Below are the minimum direct gaps for 6 crystals of space group I-4m2 that contain arsenic, calculated with HSE03 as implemented in VASP. These calculations start from structures that had already been relaxed with PBEsol. The mean atomic mass is included for reference and follows from the formula, not from any calculation.

| crystal | minimum direct gap (eV) | mean atomic mass (u) |
|---|---|---|
| Al3SbAs2 | 1.738 | 59 |
| Ga2InAs3 | 0.758 | 80 |
| Ga3SbAs2 | 0.732 | 80 |
| GaIn4As4P | 0.563 | 86 |
| GaIn2As3 | 0.436 | 87 |
| GaIn4SbAs4 | 0.153 | 95 |

Al3SbAs2 has the largest minimum direct gap in the table at 1.738 eV, while GaIn4SbAs4 has the smallest at 0.153 eV. On the whole, a higher mean atomic mass goes along with a smaller minimum direct gap in this set.